**Results on gap between filled and empty levels and change in volume per atom for zirconium-doped crystals**

Listed here are 10 zirconium-doped crystals with their gap between filled and empty levels and change in volume per atom, each obtained from an r2SCAN+D3(BJ) calculation in VASP 6.6.1.

| crystal | crystal structure | defect | gap between filled and empty levels (eV) | change in volume (%) |
|---|---|---|---|---|
| AgBiSCl2 | Cmcm | Zr-doped, cell of 30 atoms | 0.0 | -1.74 |
| TiSn2S6 | P-3m1 | Zr-doped, cell of 36 atoms | 0.7 | 0.07 |
| Hf3SeS5 | P3m1 | Zr-doped, cell of 36 atoms | 0.9 | 0.15 |
| SnS2 | R-3m | Zr-doped, cell of 36 atoms | 1.0 | 0.17 |
| HfSnS4 | P-3m1 | Zr-doped, cell of 24 atoms | 1.3 | 0.24 |
| Hf2Se3S | P3m1 | Zr-doped, cell of 24 atoms | 0.7 | 0.26 |
| HfSeS | P-3m1 | Zr-doped, cell of 24 atoms | 0.6 | 0.26 |
| HfIN | R-3m | Zr-doped, cell of 24 atoms | 1.2 | 0.33 |
| TiSnSeS3 | P3m1 | Zr-doped, cell of 36 atoms | 0.2 | 1.30 |
| TiS3 | P2_1/m | Zr-doped, cell of 32 atoms | 0.6 | 1.81 |

Ranked by gap between filled and empty levels, Zr-doped HfSnS4 stands at the top with 1.3 eV and Zr-doped AgBiSCl2 at the bottom with 0.0 eV. Across these crystals, change in volume per atom does not follow gap between filled and empty levels in any obvious way. For the rest of the table the mean gap between filled and empty levels is 0.5 eV, whereas the 5 crystals that contain hafnium average 0.9 eV.